For 11 crystals that contain tungsten, we calculated the mean nearest-neighbour distance, formation energy and Fermi velocity with PBE as implemented in the unnamed code. The calculations do not provide the mean atomic mass. It is obtained from the formula of each crystal.

```
crystal	structure	mean nearest-neighbour distance (Å)	mean atomic mass (u)	formation energy (eV/atom)	mean Fermi velocity (×10⁵ m/s)
Ni2WSb	Heusler	2.663	105.75	0.4033	2.7
CoW	WC type	2.633	121.39	0.2293	3.5
NiAgW2	Pmmm	2.601	133.56	0.4650	3.6
AgW	CsCl type	2.786	145.86	1.1810	3.6
VWN2	P4/mmm	2.116	65.70	-0.3606	4.2
MnW	Cmmm	2.584	119.39	0.1153	4.6
Ta2W	P-3m1	2.809	181.91	-0.0520	4.7
WSi2	fluorite	2.550	80.00	0.5183	4.8
TaWMo2	Cmm2	2.733	139.17	-0.0644	6.9
WMo2	P-3m1	2.742	125.25	-0.0057	7.6
WSi2	P6/mmm	2.536	80.00	0.3328	8.0
```

The mean nearest-neighbour distance is largest for Ta2W and smallest for VWN2. In most cases, the crystals with the higher mean atomic mass also have the larger mean nearest-neighbour distance. A departure from this pattern appears for NiAgW2 and Ni2WSb. The mean atomic mass is higher for NiAgW2 (133.56 u) than for Ni2WSb (105.75 u), yet the mean nearest-neighbour distance is smaller for NiAgW2 (2.601 Å) than for Ni2WSb (2.663 Å).